Below are the distance to the site's neighbours and change in volume per atom of 9 point defects in crystals that contain gallium. Each value was computed with PBEsol in GPAW 26.7.0.

| crystal | crystal structure | defect | mean distance to neighbours (Å) | change in volume (%) |
|---|---|---|---|---|
| Ti6AlGaC2 | P4/mmm | 4.17% Mg | 2.070 | 0.37 |
| Ga3Fe | P4_2/mnm | 4.17% Ge | 2.380 | −0.16 |
| YGa2 | P6/mmm | Al-doped, cell of 24 atoms | 2.431 | 0.23 |
| Ga2CdSe4 | I-4 | Zn-doped, cell of 35 atoms | 2.448 | −0.84 |
| GaInAs2 | Cm | 25% Ge | 2.513 | 1.56 |
| AlGa2As3 | Cmc2_1 | Te-doped, cell of 24 atoms | 2.701 | 2.96 |
| AlGaTeS2 | Imm2 | Bi-doped, cell of 30 atoms | 2.704 | −0.03 |
| GaIn2Sb2As | P3m1 | Te-doped, cell of 36 atoms | 2.839 | 0.81 |
| Al2Ga | CdI2 type | Ge-doped, cell of 27 atoms | 2.879 | 0.20 |

Here the change in volume per atom and the distance to the site's neighbours do not vary together in any recognizable way. No crystal in the table exceeds the change in volume per atom of Te-doped AlGa2As3, which is 2.96 %, and none falls below that of Zn-doped Ga2CdSe4, which is −0.84 %.